Listed are 13 point defects in crystals that contain tellurium with their density of states near the Fermi level and outward shift of the neighbours, as calculated with rev-vdW-DF2 in VASP 6.6.1.

| crystal | crystal structure | defect | DOS within 0.4 eV of the Fermi level (states/eV per atom) | mean outward shift of neighbours (Å) |
|---|---|---|---|---|
| NbWTe4 | P-6m2 | Te vacancy (next to 3 Nb), cell of 23 atoms | 0.3 | 0.25 |
| Pt2Te2SeS | Pm | Pt-on-Te antisite (site 1 of 2), cell of 24 atoms | 0.3 | −0.09 |
| Sc2GaAuTe5 | P3m1 | Te vacancy (site 3 of 5), cell of 35 atoms | 0.3 | 0.03 |
| TiMoTe2Se2 | P3m1 | Te-on-Ti antisite, cell of 24 atoms | 0.4 | 0.25 |
| VMoTe3Se | P3m1 | V vacancy, cell of 23 atoms | 0.4 | 0.02 |
| HfTe2 | CdI2 type | Hf vacancy, cell of 26 atoms | 0.4 | −0.01 |
| VMoTe4 | P-6m2 | V-on-Te antisite (next to 3 Mo), cell of 24 atoms | 0.5 | −0.11 |
| PtTe | R-3m | Te-on-Pt antisite, cell of 28 atoms | 0.5 | 0.21 |
| HfNbTe4 | P-6m2 | Te-on-Nb antisite, cell of 24 atoms | 0.5 | 0.23 |
| CrTeSe | P3m1 | Se-on-Te antisite, cell of 27 atoms | 0.5 | −0.09 |
| NiTeSe | P3m1 | Se vacancy, cell of 26 atoms | 0.5 | 0.18 |
| NiTe2 | CdI2 type | Ni vacancy, cell of 26 atoms | 0.6 | 0.13 |
| VFeTe4 | P-6m2 | Te vacancy (next to 3 V), cell of 23 atoms | 0.8 | 0.48 |

The outward shift of the neighbours is largest for the Te vacancy in VFeTe4, at 0.48 Å, and smallest for the V-on-Te antisite in VMoTe4, at −0.11 Å. There is no evident relation between the density of states near the Fermi level and the outward shift of the neighbours among the crystals listed.